The table gives the ionisation energy, surface energy and minimum direct gap of 11 films that contain arsenic, all of which I computed at the r2SCAN level using GPAW 26.7.0.

| crystal | crystal structure | film | ionisation energy (eV) | surface energy (J/m²) | minimum direct gap (eV) |
|---|---|---|---|---|---|
| InAs(10-10) | wurtzite | 7.4 Å | 5.14 | 0.488 | 1.11 |
| Al3Sb2As(010) | Imm2 | 19.1 Å | 5.16 | 0.657 | 1.38 |
| Ga2AsP(11-20) | R3m | 6.0 Å | 5.47 | 0.842 | 0.84 |
| Al4SbAs3(010) | Cm | 6.2 Å | 5.48 | 0.811 | 0.52 |
| Al5AsP4(100) | Imm2 | 5.8 Å | 5.70 | 1.058 | 0.81 |
| AlGa2SbAs2(100) | I-4m2 | 4.1 Å | 5.17 | 0.557 | 1.42 |
| PdAs2O6(11-20) | P-31m | 7.3 Å | 6.77 | 0.953 | 0.45 |
| BAs(110) | zinc blende | 15.2 Å | 5.28 | 1.601 | 1.74 |
| Al3As2P(010) | Imm2 | 6.0 Å | 5.77 | 0.929 | 0.80 |
| LiMgAs(110) | half-Heusler | 6.6 Å | 4.70 | 0.770 | 1.75 |
| Al2InSbAs2(100) | Imm2 | 10.5 Å | 5.13 | 0.630 | 1.23 |

I find the largest minimum direct gap for LiMgAs(110) and the smallest for PdAs2O6(11-20), at 1.75 eV and 0.45 eV respectively. Crystals with a larger minimum direct gap tend to have a lower ionisation energy. Compare BAs(110) and InAs(10-10). The minimum direct gap of BAs(110) is larger (1.74 eV against 1.11 eV), but its ionisation energy is higher (5.28 eV against 5.14 eV), contrary to the tendency. The tendency fails as well for AlGa2SbAs2(100) against Al2InSbAs2(100): the minimum direct gap is larger for AlGa2SbAs2(100) (1.42 eV vs. 1.23 eV), but the ionisation energy of AlGa2SbAs2(100) is higher (5.17 eV vs. 5.13 eV).